Films that contain gallium: mean nearest-neighbour distance and surface energy

The following table gives mean nearest-neighbour distance and surface energy for 11 films that contain gallium. Each value is a calculated one. The method is MACE-MPA-0, and the program is MACE.

| crystal | crystal structure | film | mean nearest-neighbour distance (Å) | surface energy (J/m²) |
|---|---|---|---|---|
| GaAlN2(100) | Pca2_1 | 10.9 Å | 1.87 | 1.75 |
| ScGaN2(11-20) | R-3m | 6.2 Å | 2.00 | 1.74 |
| ZnGaCuIr(100) | I-4m2 | 7.6 Å | 2.57 | 1.25 |
| ScGaCu2O4(11-20) | P-3m1 | 6.2 Å | 1.88 | 0.83 |
| Al2Ga3SbP4(11-20) | R3m | 7.9 Å | 2.37 | 0.60 |
| Al2GaAs3(100) | I-4m2 | 4.1 Å | 2.44 | 0.60 |
| BaCaGa4P4(11-20) | P-3m1 | 3.9 Å | 2.45 | 0.53 |
| Al4GaSb5(100) | Imm2 | 6.5 Å | 2.66 | 0.48 |
| Al2Ga2InSb5(11-20) | R3m | 4.5 Å | 2.67 | 0.39 |
| Ga2SbP(11-20) | P3m1 | 6.1 Å | 2.43 | 0.39 |
| GaBi(110) | zinc blende | 4.5 Å | 2.75 | 0.27 |

The surface energy is highest for GaAlN2(100), at 1.75 J/m². It is lowest for GaBi(110), at 0.27 J/m². There is an inverse trend between the surface energy and the mean nearest-neighbour distance. Crystals with a higher surface energy mostly show a smaller mean nearest-neighbour distance.

ZnGaCuIr(100) and Ga2SbP(11-20) break the pattern. The surface energy is 1.25 J/m² for ZnGaCuIr(100) and 0.39 J/m² for Ga2SbP(11-20). The mean nearest-neighbour distance is 2.57 Å for ZnGaCuIr(100) and 2.43 Å for Ga2SbP(11-20), so that of ZnGaCuIr(100) is larger. The 4 crystals that contain antimony have a mean surface energy of 0.46 J/m². The others have a mean of 1.00 J/m².